Table: formation energy and lattice parameter a for crystals of space group Pmm2 that contain selenium

The table below lists the formation energy and lattice parameter a of 6 crystals of space group Pmm2 that contain selenium, all calculated with PET-OMat-S+D3(BJ) in UPET.

```
crystal	formation energy (eV/atom)	a (Å)
W2TeSe3	-0.4223	3.33
BeCdTeSe	-0.4148	4.01
Zn8Te7Se	-0.4141	4.27
CdPbTeSe	-0.2989	4.49
Cd8Te7Se	-0.3733	4.58
Hg8Te7Se	-0.0915	4.60
```

On the whole, the lattice parameter a and the formation energy go up together: a larger lattice parameter a tends to come with a higher formation energy. Cd8Te7Se and CdPbTeSe do not follow this. The lattice parameter a of Cd8Te7Se is larger (4.58 Å versus 4.49 Å), but its formation energy of −0.3733 eV/atom is lower than the −0.2989 eV/atom of CdPbTeSe. With a lattice parameter a of 4.58 Å for Cd8Te7Se and 4.60 Å for Hg8Te7Se, the two are almost equal there, yet the formation energy is −0.3733 eV/atom against −0.0915 eV/atom. In terms of lattice parameter a, W2TeSe3 sits at the low end with 3.33 Å and Hg8Te7Se at the high end with 4.60 Å.